The table below lists the degree of spin polarisation near the Fermi level and mean nearest-neighbour distance of 7 crystals of three elements. All values were calculated with PBEsol in VASP.

\begin{tabular}{lrr}
\hline
crystal & degree of spin polarisation (\%) & mean nearest-neighbour distance (Å) \\
\hline
Al3CoIr4 (P3m1) & 6.01 & 2.5318 \\
MnSiSb2 (P3m1) & 37.00 & 2.5926 \\
FeMoB2 (Pmc2\_1) & 39.51 & 1.9842 \\
CoPtB (Fmmm) & 51.63 & 2.2407 \\
Ca2CoAg (P4/mmm) & 62.86 & 2.9781 \\
TmInCu2 (Heusler) & 81.12 & 2.8266 \\
Ce2AsO2 (I4/mmm) & 94.71 & 2.4823 \\
\hline
\end{tabular}

The largest mean nearest-neighbour distance in the table belongs to Ca2CoAg (2.9781 Å). The smallest mean nearest-neighbour distance belongs to FeMoB2 (1.9842 Å). In this table the mean nearest-neighbour distance and the degree of spin polarisation near the Fermi level show no clear relation to each other.